For each of 12 sheets that contain hafnium, the minimum direct gap, electron affinity and energy above the bulk were calculated using PBE+D3(BJ) as implemented in the unnamed plane-wave code, and the results are collected in the following table.

```
crystal             form  minimum direct gap (eV)  electron affinity (eV)  energy above the bulk (J/m²)
HfPt2Se6    single layer                     0.97                   4.430                          0.50
Hf4PtSe2S8  single layer                     0.88                   4.967                          0.41
HfSeS       single layer                     1.60                   4.980                          0.41
Hf3SeS5     single layer                     1.12                   5.084                          0.39
HfSe2           5 layers                     1.37                   5.085                          0.49
ZrHf2Se4S2  single layer                     0.62                   5.101                          0.42
ZrHf2Se6        4 layers                     1.08                   5.162                          0.46
ZrHfSn2S8   single layer                     1.54                   5.261                          0.35
ZrHfS4          2 layers                     1.04                   5.308                          0.42
Zr3Hf2S10       2 layers                     1.07                   5.325                          0.43
HfSn2SeS5   single layer                     1.02                   5.519                          0.33
ZrHf2TiS8       3 layers                     0.56                   5.617                          0.46
```

The minimum direct gap and the energy above the bulk do not appear to be correlated in any obvious way for these crystals.